The density and lattice parameter a of 7 crystals with the rock-salt structure have been calculated with PBEsol+D3, using VASP 6.6.1. The results are collected in the following table.

```
crystal	density (g/cm³)	a (Å)
NiO	7.18	4.10
BaS	4.45	6.32
NbC	8.03	4.43
LaTe	6.91	6.35
CsI	3.84	7.66
YSb	6.20	6.09
HfC	13.15	4.58
```

Where the density is higher, the lattice parameter a is mostly smaller. An exception is found in HfC and NiO: the density of HfC is higher (13.15 g/cm³ against 7.18 g/cm³), yet its lattice parameter a is larger (4.58 Å against 4.10 Å). The density ranges from 3.84 g/cm³ for CsI to 13.15 g/cm³ for HfC.